The table lists the band gap and electron affinity of 10 films that contain carbon, calculated with PBE in SIESTA. Relaxation of the structures had been carried out beforehand with PBEsol.

```
crystal,crystal structure,film,band gap (eV),electron affinity (eV)
CsCNO(100),Pnma,3.9 Å,5.251,0.489
BaCSNCl(010),P2_1/m,6.9 Å,3.851,1.402
Li4PC2N3(110),Amm2,6.0 Å,3.116,1.554
BaP2C(10-10),R-3m,4.5 Å,1.333,2.728
ZrSiC2(11-20),R3m,9.9 Å,0.778,2.483
TiSiC2(11-20),R3m,6.3 Å,0.748,3.187
Si5Ge4C(100),Imm2,3.7 Å,0.715,4.209
Si3Ge2C(100),I-4m2,"5.5 Å, H-capped",0.608,3.524
HfSiC2(11-20),P3m1,8.2 Å,0.484,2.889
Si5C(100),I-4m2,"7.1 Å, H-capped",0.166,3.927
```

- A larger electron affinity mostly goes with a smaller band gap.
- One departure from this is found for Si5Ge4C(100) compared with HfSiC2(11-20). The electron affinity is larger for Si5Ge4C(100) (4.209 eV against 2.889 eV), but the band gap is larger (0.715 eV against 0.484 eV).
- The electron affinity is largest for Si5Ge4C(100), with 4.209 eV, and smallest for CsCNO(100), with 0.489 eV.
- Among the 3 crystals that contain nitrogen, the electron affinity averages 1.148 eV, against 3.278 eV among the others.